Crystals of space group P6_3mc: lattice parameter a, minimum optical phonon frequency, band gap and refractive index

The table gives calculated lattice parameter a, minimum optical phonon frequency, band gap and refractive index for 11 crystals of space group P6_3mc. The calculations were done in VASP at the PBE+D3(BJ) level.

```
crystal   a (Å)  min. optical phonon at Γ (cm⁻¹)  band gap (eV)  long-wavelength refractive index
LaTeCl   4.7498                               45            2.2                              2.53
MoTeSe   3.3860                               31            0.6                              4.07
CdCl2    3.8574                               26            3.5                              1.87
YTeCl    4.2336                               35            1.4                              2.58
SnO2     3.2317                               45            1.6                              2.05
CdI2     4.2437                               16            2.2                              2.33
CdBr2    4.0008                               15            2.8                              2.04
WSeS     3.2157                               29            0.8                              3.53
MoSeS    3.2116                               33            0.7                              3.70
MgI2     4.1221                               18            3.4                              2.08
CaI2     4.4395                               19            3.4                              1.97
```

Crystals with a higher refractive index mostly have a smaller band gap. This does not hold for LaTeCl and SnO2, though: the refractive index of LaTeCl is higher (2.53 compared with 2.05), yet its band gap is larger than that of SnO2 (2.2 eV compared with 1.6 eV). Of all the crystals in the table, MoTeSe has the highest refractive index (4.07) and CdCl2 the lowest (1.87).